A comparison of band gap, ionisation energy and electron affinity for films that contain aluminium

The table below lists the band gap, ionisation energy and electron affinity of 7 films that contain aluminium, all of which were calculated with r2SCAN in VASP 6.6.1. For the structures, I used geometries that had been relaxed earlier with PBEsol.

```
crystal        crystal structure    film  band gap (eV)  ionisation energy (eV)  electron affinity (eV)
ScAlN2(010)                 Pmmn  10.9 Å           1.50                   4.132                   2.627
Al4GaSb5(100)               Imm2   8.7 Å           0.90                   5.023                   4.122
AlSb(110)            zinc blende  10.9 Å           0.72                   5.074                   4.359
Al2PN(11-20)                 R3m   6.9 Å           1.80                   5.465                   3.669
Al2GaAs3(100)              I-4m2  10.0 Å           1.05                   5.473                   4.424
Al3As2P(100)               I-4m2   6.0 Å           0.54                   5.658                   5.115
AlGa4P5(100)               I-4m2   7.7 Å           1.49                   5.689                   4.194
```

The electron affinity ranges from 2.627 eV for ScAlN2(010), which has the smallest electron affinity, up to 5.115 eV for Al3As2P(100), which has the largest electron affinity. The electron affinity and the band gap appear to be inversely linked, since a larger electron affinity generally comes with a smaller band gap in this set. An example that breaks the trend is Al2PN(11-20), whose electron affinity of 3.669 eV is larger than the 2.627 eV of ScAlN2(010), but whose band gap of 1.80 eV is larger than the 1.50 eV of ScAlN2(010). A useful comparison is between Al4GaSb5(100) and AlGa4P5(100): their electron affinity is very similar at 4.122 eV and 4.194 eV, while their band gap is clearly different at 0.90 eV and 1.49 eV.